Below are the density, transverse speed of sound and Young's modulus of 9 crystals that contain iron, all calculated with EAM using LAMMPS 22 Jul 2025.

| crystal | structure | density (g/cm³) | transverse speed of sound (km/s) | Young's modulus (GPa) |
|---|---|---|---|---|
| Fe4Pd | R-3m | 8.99 | 2.813 | 189.0 |
| Fe3Co2Pd | P-3m1 | 9.08 | 2.623 | 168.3 |
| FeCoNiCu | Pmn2_1 | 8.62 | 2.546 | 147.8 |
| FeCoNi | Pmc2_1 | 8.58 | 2.466 | 140.7 |
| FeCo3 | P-3m1 | 8.62 | 2.450 | 140.6 |
| Fe3Co3Ni2 | P2/c | 8.54 | 2.445 | 137.8 |
| Fe3Ni2Pd | C2/m | 9.02 | 2.224 | 121.7 |
| Fe8Co4NiPd3 | Pmm2 | 9.00 | 2.204 | 119.6 |
| Fe2Ni5Pd4Pt | Pm | 11.16 | 2.079 | 131.5 |

Where the Young's modulus is higher, the transverse speed of sound is mostly higher too. Fe2Ni5Pd4Pt does not follow this: its Young's modulus is higher than that of Fe3Ni2Pd (131.5 GPa against 121.7 GPa), yet its transverse speed of sound is lower (2.079 km/s against 2.224 km/s).